Crystals of space group P-6m2: Young's modulus, elastic constant C13 and maximum zone-centre phonon frequency without LO shift

Here is what I got for 10 crystals of space group P-6m2. The table lists their Young's modulus, elastic constant C13 and maximum zone-centre phonon frequency without LO shift, all calculated with PET-MAD-S 1.6+D3(BJ) in UPET 0.3.1.

\begin{tabular}{lrrr}
\hline
crystal & Young's modulus (GPa) & C13 (GPa) & max. phonon at Γ, no LO shift (cm⁻¹) \\
\hline
InBAsN & 87 & -1.88 & 731.17 \\
GaBAsN & 103 & -1.88 & 917.38 \\
GaBN2 & 56 & 2.73 & 1079.08 \\
Al4Se3S & 47 & 9.28 & 457.52 \\
GaSe & 49 & 10.36 & 305.29 \\
GaTlTeSe & 37 & 10.75 & 288.15 \\
Ga2TeSe & 40 & 10.90 & 304.23 \\
GaInSeS & 46 & 12.99 & 327.27 \\
Y5AlAs6 & 44 & 21.61 & 256.70 \\
MgZnSe2 & 55 & 36.29 & 322.47 \\
\hline
\end{tabular}

The 3 crystals that contain boron have a mean elastic constant C13 of −0.34 GPa, the others one of 16.03 GPa. As a rough trend, the entries with a higher elastic constant C13 have a lower maximum zone-centre phonon frequency without LO shift. It doesn't hold for every pair. For MgZnSe2 I get an elastic constant C13 of 36.29 GPa and a maximum zone-centre phonon frequency without LO shift of 322.47 cm⁻¹, for GaTlTeSe an elastic constant C13 of 10.75 GPa and a maximum zone-centre phonon frequency without LO shift of 288.15 cm⁻¹, so MgZnSe2 has the higher elastic constant C13 but its maximum zone-centre phonon frequency without LO shift is higher.